## Poisson's ratio, elastic constant C33, volume per atom and elastic constant C11 of crystals that contain arsenic

The table lists the Poisson's ratio, elastic constant C33, volume per atom and elastic constant C11 of 6 crystals that contain arsenic, calculated with GFN1-xTB in tblite. Whether every crystal listed here can actually be made is not settled by these calculations. Some of them are known only on paper.

```
crystal	Poisson's ratio	C33 (GPa)	volume per atom (Å³)	C11 (GPa)
Al2Ga3As2P3 (R3m)	0.275	122.93	22.4	117.2
Al4As3P (P3m1)	0.307	136.46	21.5	111.7
Al2Ga6As7N (P3m1)	0.307	124.55	22.0	101.0
Al3In2As3P2 (R3m)	0.405	115.28	23.3	94.9
Ga4InAs5 (I-4)	0.304	85.98	24.2	90.4
In2AsP (I-42d)	0.352	76.62	27.2	76.5
```

The order by elastic constant C33 is the exact reverse of the order by volume per atom, without exception.